The unnamed code was used with r2SCAN+D4 for all entries. The table holds ionisation energy and band gap. It covers 16 films that contain gallium.

```
crystal                crystal structure                     film  ionisation energy (eV)  band gap (eV)
Ga4CdBi4S(010)                       R3m                    4.4 Å                   4.689           1.09
GaCuO2(11-20)                       R-3m                    5.9 Å                   4.808           1.02
Ga5In10Sb4As11(11-20)                  –  11 Å, Sb at the surface                   5.027           1.00
Li3Al2GaO6(010)                     C2/m                    4.3 Å                   5.644           3.07
GaSb(110)                    zinc blende                   11.0 Å                   4.685           0.70
Ga2PN(11-20)                        P3m1                    3.5 Å                   5.735           2.65
GaIn2As3(11-20)                        –  11 Å, As at the surface                   5.222           1.06
Zn2GaNO2(100)                     Cmc2_1                    4.8 Å                   5.542           2.05
Ga2O3(11-20)                         R-3                    7.6 Å                   7.977           2.76
Ga5AsP3N(100)                       Imm2                    3.8 Å                   5.176           0.92
AgGaS2(110)                        I-42d                    6.0 Å                   6.166           2.37
AlGaIn2P4(010)                        Cm                   10.1 Å                   5.584           1.38
Al2Ga2SiO8(001)                     C2/m                   22.4 Å                   6.834           2.45
Ga2AgAsSe2(100)                    I-4m2                    4.0 Å                   4.522           0.39
AlGaAsP(010)                          Cm                    5.9 Å                   5.602           0.68
GaAlAs2(11-20)                      P3m1                   16.0 Å                   5.359           1.47
```

Ga2O3(11-20) has the highest ionisation energy in the table, at 7.977 eV. Ga2AgAsSe2(100) has the lowest, at 4.522 eV. A higher ionisation energy mostly goes with a larger band gap. The link is not strict. AlGaAsP(010) and Ga4CdBi4S(010) break this trend. AlGaAsP(010) has the higher ionisation energy of the two, 5.602 eV against 4.689 eV. Yet its band gap is smaller: 0.68 eV against 1.09 eV.